**Point defects in crystals that contain mercury: maximum gap near the Fermi level and change in volume per atom**

In this exercise we work with 18 point defects in crystals that contain mercury, whose maximum gap near the Fermi level and change in volume per atom were computed at the PBEsol level in VASP.

| crystal | crystal structure | defect | max. gap near the Fermi level (eV) | change in volume (%) |
|---|---|---|---|---|
| Zn2CdHgS4 | R3m | 6.25% P | 0.70 | -0.239 |
| MgCdHgS3 | P3m1 | Ga-doped, cell of 24 atoms | 0.81 | -0.825 |
| HgS | zinc blende | 6.25% Pb | 0.33 | 1.870 |
| Li4HgP2 | R-3m | Mg-doped, cell of 28 atoms | 0.22 | -0.592 |
| MgHgS2 | P3m1 | 11.1% Ga | 0.77 | -0.440 |
| BeCd2HgSe4 | Pmm2 | As-doped, cell of 32 atoms | 0.31 | -0.409 |
| ZnHgS2 | P3m1 | 25% Ga | 0.54 | -1.239 |
| MgZn3Hg2Te6 | Cm | 8.33% As | 0.32 | -2.182 |
| CdHgS2 | Cm | 12.5% Bi | 0.42 | 2.612 |
| ZnHgSeS | P3m1 | N-doped, cell of 36 atoms | 0.22 | -3.752 |
| Al2Hg3S6 | R3 | Mg-doped, cell of 33 atoms | 1.09 | -0.149 |
| Zn5HgTe4Se2 | P3m1 | As-doped, cell of 36 atoms | 0.27 | -0.327 |
| K4HgP2 | R-3m | Rb-doped, cell of 28 atoms | 0.97 | 0.792 |
| CdHgSeS | R3m | Bi-doped, −3% biaxial strain in the (0001) plane, cell of 28 atoms | 0.47 | 2.333 |
| Mg2Hg2SeS3 | Fmm2 | Sb-doped, cell of 32 atoms | 0.21 | 2.166 |
| HgTe | P3_121 | Bi-doped, cell of 24 atoms | 0.22 | -0.177 |
| HgAl2Se4 | C2 | 25% Sn, +3% biaxial strain in the (110) plane | 0.57 | 2.409 |
| In2HgS4 | I4_1/amd | Sn-doped, cell of 28 atoms | 0.22 | 0.876 |

Plotted against each other, change in volume per atom and maximum gap near the Fermi level would show no clear trend in this table.